Crystals of space group F-43m that contain iron: net spin moment per atom outside the frozen 4f shells and lattice parameter a

For 8 crystals of space group F-43m that contain iron, we calculated the net spin moment per atom outside the frozen 4f shells and lattice parameter a with PBE in VASP, and the results are gathered in the table below.

```
crystal,"net moment per atom, without frozen 4f (μB)",a (Å)
Pr3HoAlFe,0.00,13.64
Sm4InFe,0.01,13.72
Pr4FeHg,0.04,13.94
Dy4CdFe,0.03,13.42
Nd5Fe6Bi18,0.46,14.65
Nd4FeHg,0.03,13.82
LiEr4Fe,0.00,13.35
Tm4MgFe,0.00,13.37
```

There is a general tendency for the net spin moment per atom outside the frozen 4f shells to be larger in crystals whose lattice parameter a is larger. Not every pair follows this. Although Sm4InFe has a larger lattice parameter a than Dy4CdFe (13.72 Å against 13.42 Å), its net spin moment per atom outside the frozen 4f shells is smaller (0.01 μB against 0.03 μB).